**The elastic constant C12, Young's modulus and transverse speed of sound of crystals that contain indium**

With MACE-MPA-0 in MACE 0.3.16, the elastic constant C12, Young's modulus and transverse speed of sound were calculated for 16 crystals that contain indium, and the table collects the results.

```
crystal      structure  C12 (GPa)  Young's modulus (GPa)  transverse speed of sound (km/s)
AlInBi2          P-4m2         20                     31                             1.333
In2AgAu2         P-3m1         62                     35                             1.067
InSe         rock salt         17                     42                             1.633
In8Sb3As3P2       P3m1         39                     52                             1.938
InBAsN             R3m         44                     65                             2.038
Ga3InAs4         P-43m         48                     66                             2.224
In2Cd2O5      P6_3/mmc        120                     72                             1.998
InCuO2            R-3m         65                     88                             2.299
LaInPt           P-62m         52                     91                             1.835
InNi         CsCl type        106                     99                             1.988
InAgPt2         P4/mmm        116                    134                             1.826
La2ScInO6           R3        117                    138                             2.957
ZrInNi2       P6_3/mmc        100                    153                             2.665
GaInN2            P3m1         71                    158                             3.118
AlGa2In2N5        R-3m        142                    272                             3.849
Al3In2N5          R-3m        160                    327                             4.596
```

On the whole, the transverse speed of sound rises with the Young's modulus, though not in every case. A counterexample is InAgPt2, whose Young's modulus of 134 GPa is higher than the 65 GPa of InBAsN, while its transverse speed of sound, 1.826 km/s, is lower than the 2.038 km/s found for InBAsN.

A further exception is LaInPt. Its Young's modulus of 91 GPa is higher than that of Ga3InAs4 (66 GPa), yet its transverse speed of sound of 1.835 km/s is lower than the 2.224 km/s of Ga3InAs4. The mean Young's modulus is 206 GPa for the 4 crystals that contain nitrogen and 83 GPa for all others. The Young's modulus ranges from 31 GPa for AlInBi2 to 327 GPa for Al3In2N5.